Listed below are 12 crystals that contain platinum together with their maximum atomic spin moment and product of resistivity and mean free path, as calculated with PBEsol in VASP.

```
crystal                max. spin moment of an atom (μB)  resistivity × mean free path (×10⁻¹⁶ Ω m²)
NiCu2Pt (F-43m)                                    0.32                                       10.64
Ni2Pt (CdI2 type)                                  0.71                                        4.67
AlCoPt (half-Heusler)                              1.66                                        9.67
CoNi2Pt (P2/m)                                     1.71                                        5.84
CoNi2Pt (Pmmm)                                     1.79                                        6.49
Co2NiPt (P4mm)                                     1.84                                        9.10
CoPd2Pt (P2/m)                                     2.02                                        6.13
Fe2CoPt (Pmmm)                                     2.66                                        6.94
FeNi2Pt (R-3m)                                     2.67                                        6.38
Fe2NiPt (I4/mmm)                                   2.70                                        8.18
FeNiPt2 (P2/m)                                     2.98                                        7.26
FePt3 (Cu3Au type)                                 3.19                                        7.49
```

In this set, no crystal exceeds NiCu2Pt in product of resistivity and mean free path (10.64 ×10⁻¹⁶ Ω m²), and none falls below Ni2Pt (4.67 ×10⁻¹⁶ Ω m²). In this table, the maximum atomic spin moment and the product of resistivity and mean free path show no clear relation to each other.